UPET calculations with PET-OMAD-S provided the elastic constant C33 and bulk modulus of the 10 crystals of space group P4/nmm in the table.

\begin{tabular}{lrr}
\hline
crystal & C33 (GPa) & bulk modulus (GPa) \\
\hline
TaNbC2 & 603.7 & 290.2 \\
WMo & 437.8 & 278.3 \\
TiMo2N & 474.3 & 252.5 \\
InAlN2 & 313.5 & 193.2 \\
HfCd & 129.9 & 82.8 \\
CaClF & 66.4 & 58.1 \\
NaZnAs & 64.8 & 39.8 \\
BaMgSi & 55.8 & 32.9 \\
BaGa2 & 34.4 & 24.1 \\
KCdSb & 34.4 & 22.8 \\
\hline
\end{tabular}

Of the crystals listed, TaNbC2 has the highest bulk modulus (290.2 GPa) and KCdSb the lowest (22.8 GPa). The elastic constant C33 and the bulk modulus tend to increase together across the table. Although TiMo2N has a higher elastic constant C33 than WMo (474.3 GPa and 437.8 GPa), its bulk modulus of 252.5 GPa is lower than the 278.3 GPa of WMo.